Exercise: surface energy, density of states near the Fermi level, mean nearest-neighbour distance and work function for films that contain hafnium

We look at 15 films that contain hafnium. The table gives their surface energy, density of states near the Fermi level, mean nearest-neighbour distance and work function. The values were calculated in the unnamed plane-wave code with PBEsol.

| crystal | crystal structure | film | surface energy (J/m²) | DOS within 0.2 eV of the Fermi level (states/eV per atom) | mean nearest-neighbour distance (Å) | work function (eV) |
|---|---|---|---|---|---|---|
| HfTiSi2Ge2(110) | F222 | 4.3 Å | 1.49 | 0.52 | 2.566 | 4.1 |
| Hf2TaSi2(100) | P4/mbm | 6.8 Å | 2.86 | 0.88 | 2.574 | 4.0 |
| Hf4N3(100) | I4/mmm | 6.7 Å | 1.78 | 0.55 | 2.187 | 2.8 |
| Hf6C5(110) | C2/m | 9.3 Å | 2.94 | 0.41 | 2.169 | 2.9 |
| HfWN2(11-20) | P-6m2 | 8.8 Å | 2.65 | 0.47 | 2.110 | 4.3 |
| HfB2(10-11) | P6/mmm | 10.6 Å | 3.30 | 0.25 | 2.000 | 4.3 |
| HfNi3(0001) | R-3m | 12.7 Å | 2.41 | 0.38 | 2.519 | 4.7 |
| Hf3N2(11-20) | R-3m | 9.6 Å | 2.67 | 0.49 | 2.157 | 3.2 |
| HfSn2(0001) | P6_222 | 5.1 Å | 1.24 | 0.84 | 2.872 | 3.9 |
| HfTiMo2Si4(100) | C2/m | 12.5 Å | 2.47 | 0.43 | 2.466 | 4.0 |
| ScHfCu2(110) | P4/mmm | 11.3 Å | 1.66 | 1.11 | 2.667 | 3.8 |
| Hf2CrCN2(11-20) | P3m1 | 9.5 Å | 3.05 | 0.30 | 2.059 | 3.5 |
| HfTi2CN2(010) | Imm2 | 8.7 Å | 1.60 | 0.30 | 2.077 | 3.1 |
| ZrHf2MoPb2(001) | Immm | 15.1 Å | 0.65 | 0.55 | 2.907 | 4.1 |
| HfNi2Si2(100) | I4/mmm | 3.7 Å | 2.32 | 0.62 | 2.310 | 4.5 |

The density of states near the Fermi level and the mean nearest-neighbour distance mostly rise together. A crystal with a higher density of states near the Fermi level usually has a larger mean nearest-neighbour distance. Hf3N2(11-20) has a higher density of states near the Fermi level than HfNi3(0001) (0.49 states/eV per atom against 0.38 states/eV per atom). Yet its mean nearest-neighbour distance is smaller: 2.157 Å against 2.519 Å. Take the 3 crystals that contain carbon. Their density of states near the Fermi level is 0.34 states/eV per atom on average. The remaining crystals average 0.59 states/eV per atom.